For 11 films with (001) faces I give here the density of states near the Fermi level and surface energy. The values come from my own calculations with PBE, run in Quantum ESPRESSO.

```json
[
  {"crystal": "Fe(001)", "crystal structure": "bcc", "film": "5.7 Å", "DOS within 0.2 eV of the Fermi level (states/eV per atom)": 1.333, "surface energy (J/m²)": 2.49},
  {"crystal": "Zr2HfCN2(001)", "crystal structure": "Immm", "film": "19.6 Å", "DOS within 0.2 eV of the Fermi level (states/eV per atom)": 0.314, "surface energy (J/m²)": 2.27},
  {"crystal": "AlAs(001)", "crystal structure": "rock salt", "film": "15.9 Å", "DOS within 0.2 eV of the Fermi level (states/eV per atom)": 0.466, "surface energy (J/m²)": 0.37},
  {"crystal": "ScP(001)", "crystal structure": "rock salt", "film": "13.3 Å", "DOS within 0.2 eV of the Fermi level (states/eV per atom)": 0.119, "surface energy (J/m²)": 0.75},
  {"crystal": "Ge3Sn4(001)", "crystal structure": "C2/m", "film": "6.2 Å", "DOS within 0.2 eV of the Fermi level (states/eV per atom)": 0.352, "surface energy (J/m²)": 0.25},
  {"crystal": "YAs(001)", "crystal structure": "rock salt", "film": "17.5 Å", "DOS within 0.2 eV of the Fermi level (states/eV per atom)": 0.096, "surface energy (J/m²)": 0.65},
  {"crystal": "AlCo2Cu2(001)", "crystal structure": "I4/mmm", "film": "21.9 Å", "DOS within 0.2 eV of the Fermi level (states/eV per atom)": 1.106, "surface energy (J/m²)": 1.54},
  {"crystal": "InP(001)", "crystal structure": "rock salt", "film": "8.2 Å", "DOS within 0.2 eV of the Fermi level (states/eV per atom)": 0.606, "surface energy (J/m²)": 0.40},
  {"crystal": "RhSe2(001)", "crystal structure": "Pa-3", "film": "12.2 Å", "DOS within 0.2 eV of the Fermi level (states/eV per atom)": 0.423, "surface energy (J/m²)": 0.37},
  {"crystal": "Pd(001)", "crystal structure": "fcc", "film": "7.9 Å", "DOS within 0.2 eV of the Fermi level (states/eV per atom)": 2.208, "surface energy (J/m²)": 1.57},
  {"crystal": "LaB12(001)", "crystal structure": "Fm-3m", "film": "11.4 Å", "DOS within 0.2 eV of the Fermi level (states/eV per atom)": 0.220, "surface energy (J/m²)": 3.20}
]
```

I find no clear connection between surface energy and density of states near the Fermi level among these crystals. AlCo2Cu2(001) and Pd(001) have nearly the same surface energy, 1.54 J/m² and 1.57 J/m², but clearly different densities of states near the Fermi level: 1.106 states/eV per atom and 2.208 states/eV per atom. I find the highest surface energy for LaB12(001) and the lowest for Ge3Sn4(001), at 3.20 J/m² and 0.25 J/m² respectively.